**Density of states near the Fermi level and Fermi velocity of crystals of space group R-3m: calculated values**

Using Elk with PBEsol, I calculated the density of states near the Fermi level and Fermi velocity of 15 crystals of space group R-3m, and these are the values. The geometries used here had been relaxed with PBE in advance. Only the mean atomic mass is not a calculated quantity here, since it follows from the formula.

| crystal | mean atomic mass (u) | DOS within 0.2 eV of the Fermi level (states/eV per atom) | mean Fermi velocity (×10⁵ m/s) |
|---|---|---|---|
| NaIn | 68.91 | 0.5 | 8.9 |
| TaWC2 | 97.20 | 0.4 | 7.3 |
| TaNbC2 | 74.47 | 0.3 | 7.3 |
| AuSbS2 | 95.71 | 0.3 | 6.7 |
| HgSbS2 | 96.62 | 0.5 | 6.2 |
| TiWN2 | 64.93 | 0.5 | 5.9 |
| InNi | 86.76 | 0.5 | 5.7 |
| NbMo | 94.43 | 0.9 | 5.7 |
| TaMo | 138.45 | 1.0 | 5.6 |
| In2CO | 64.41 | 0.2 | 4.9 |
| TaVC2 | 63.98 | 0.4 | 4.8 |
| ScVC2 | 29.98 | 0.2 | 4.0 |
| LaY | 113.91 | 1.3 | 3.3 |
| TlAuO2 | 108.34 | 0.3 | 3.3 |
| AuPd3 | 129.06 | 1.7 | 2.6 |

In this table I see no clear relation between the Fermi velocity and the mean atomic mass. NaIn has the highest Fermi velocity in the table (8.9 ×10⁵ m/s), and AuPd3 has the lowest Fermi velocity (2.6 ×10⁵ m/s).